## The elastic constant C44, shear modulus, longitudinal speed of sound and Debye temperature of crystals of space group Pm-3n

Calculations with PBEsol in the unnamed plane-wave code give the elastic constant C44, shear modulus, longitudinal speed of sound and Debye temperature of 9 crystals of space group Pm-3n, collected in the table.

```json
[
  {"crystal": "AlW3", "C44 (GPa)": 125.7, "shear modulus (GPa)": 152.1, "longitudinal speed of sound (km/s)": 5.46, "elastic Debye temperature (K)": 414.48},
  {"crystal": "Ta3Ir", "C44 (GPa)": 99.6, "shear modulus (GPa)": 131.2, "longitudinal speed of sound (km/s)": 4.89, "elastic Debye temperature (K)": 348.07},
  {"crystal": "NiMo3", "C44 (GPa)": 85.4, "shear modulus (GPa)": 115.9, "longitudinal speed of sound (km/s)": 6.45, "elastic Debye temperature (K)": 464.63},
  {"crystal": "Nb3Si", "C44 (GPa)": 77.6, "shear modulus (GPa)": 91.2, "longitudinal speed of sound (km/s)": 6.35, "elastic Debye temperature (K)": 447.45},
  {"crystal": "RhMo3", "C44 (GPa)": 76.8, "shear modulus (GPa)": 107.1, "longitudinal speed of sound (km/s)": 6.28, "elastic Debye temperature (K)": 425.83},
  {"crystal": "GaRe3", "C44 (GPa)": 70.8, "shear modulus (GPa)": 100.6, "longitudinal speed of sound (km/s)": 4.96, "elastic Debye temperature (K)": 324.67},
  {"crystal": "Mn3As", "C44 (GPa)": 65.9, "shear modulus (GPa)": 51.0, "longitudinal speed of sound (km/s)": 5.59, "elastic Debye temperature (K)": 360.51},
  {"crystal": "Ta3Pd", "C44 (GPa)": 65.3, "shear modulus (GPa)": 92.8, "longitudinal speed of sound (km/s)": 4.67, "elastic Debye temperature (K)": 313.37},
  {"crystal": "Ti3Cu", "C44 (GPa)": 49.7, "shear modulus (GPa)": 59.6, "longitudinal speed of sound (km/s)": 6.07, "elastic Debye temperature (K)": 434.87}
]
```

Among these crystals, the longitudinal speed of sound of NiMo3 is highest, at 6.45 km/s. That of Ta3Pd is lowest, at 4.67 km/s. A higher longitudinal speed of sound mostly goes with a higher Debye temperature. The trend does not hold for RhMo3 and Ti3Cu. Although the longitudinal speed of sound of RhMo3 is higher (6.28 km/s versus 6.07 km/s), its Debye temperature, 425.83 K, is lower than that of Ti3Cu, 434.87 K.